Crystals that contain silicon, calculated maximum atomic spin moment and degree of spin polarisation near the Fermi level

For 7 crystals that contain silicon, unnamed-code calculations at the HSE06 level give the maximum atomic spin moment and degree of spin polarisation near the Fermi level shown below. The mean atomic mass is not a calculated result. It follows from the formula.

```
crystal,structure,mean atomic mass (u),max. spin moment of an atom (μB),degree of spin polarisation (%)
Mn3Si,Pm-3n,48.22,4.048,28
Mn2SiGe,P2_1,52.65,3.890,26
Fe2PtSi,F-43m,83.71,3.337,30
Fe2CoSi,F-43m,49.68,3.048,58
V2Co4Si3Ge,Amm2,49.45,2.331,78
Ni2Ru2SiGe,P4mm,70.04,1.327,51
V2CoNi2Si4,P3m1,43.39,1.145,66
```

Maximum atomic spin moment ranges from 1.145 μB for V2CoNi2Si4 to 4.048 μB for Mn3Si. A larger maximum atomic spin moment tends to go with a lower degree of spin polarisation near the Fermi level.

Against this tendency, the maximum atomic spin moment of Mn3Si exceeds that of Mn2SiGe (4.048 μB against 3.890 μB), while its degree of spin polarisation near the Fermi level is higher: 28 % against 26 %. For the 3 crystals that contain cobalt, the mean maximum atomic spin moment comes to 2.175 μB. The remaining crystals give 3.151 μB.